Calculated formation energy, density and volume per atom of crystals of space group Imm2 that contain phosphorus

The formation energy, density and volume per atom in this table belong to 9 crystals of space group Imm2 that contain phosphorus and result from calculations with PBE in Quantum ESPRESSO 7.5. The column with the mean atomic mass follows from the formula and does not depend on the calculations.

<table>
<tr><th>crystal</th><th>formation energy (eV/atom)</th><th>density (g/cm³)</th><th>mean atomic mass (u)</th><th>volume per atom (Å³)</th></tr>
<tr><td>Ga2In3As4P</td><td>-0.26</td><td>5.08</td><td>81.5</td><td>26.604</td></tr>
<tr><td>Ga3SbAsP</td><td>-0.26</td><td>4.90</td><td>72.8</td><td>24.669</td></tr>
<tr><td>Ta2AsP</td><td>-0.73</td><td>11.61</td><td>116.9</td><td>16.733</td></tr>
<tr><td>Al3Ga2As3P2</td><td>-0.48</td><td>3.75</td><td>50.7</td><td>22.483</td></tr>
<tr><td>GaIn2Sb2P</td><td>-0.13</td><td>5.18</td><td>95.6</td><td>30.642</td></tr>
<tr><td>AlGa4PN4</td><td>-0.43</td><td>4.98</td><td>39.3</td><td>13.113</td></tr>
<tr><td>In3SbAsP</td><td>-0.17</td><td>5.17</td><td>95.4</td><td>30.606</td></tr>
<tr><td>Al3SbAsP</td><td>-0.38</td><td>3.47</td><td>51.4</td><td>24.591</td></tr>
<tr><td>Ga2SbAsP2</td><td>-0.09</td><td>4.64</td><td>66.3</td><td>23.758</td></tr>
</table>

Of all entries, GaIn2Sb2P shows the largest volume per atom (30.642 Å³) and AlGa4PN4 the smallest (13.113 Å³). You can see a tendency for the volume per atom to be larger where the formation energy is higher. Ga2SbAsP2 does not fit this tendency: its formation energy is higher than that of Ga2In3As4P (-0.09 eV/atom against -0.26 eV/atom), yet its volume per atom is smaller, 23.758 Å³ against 26.604 Å³.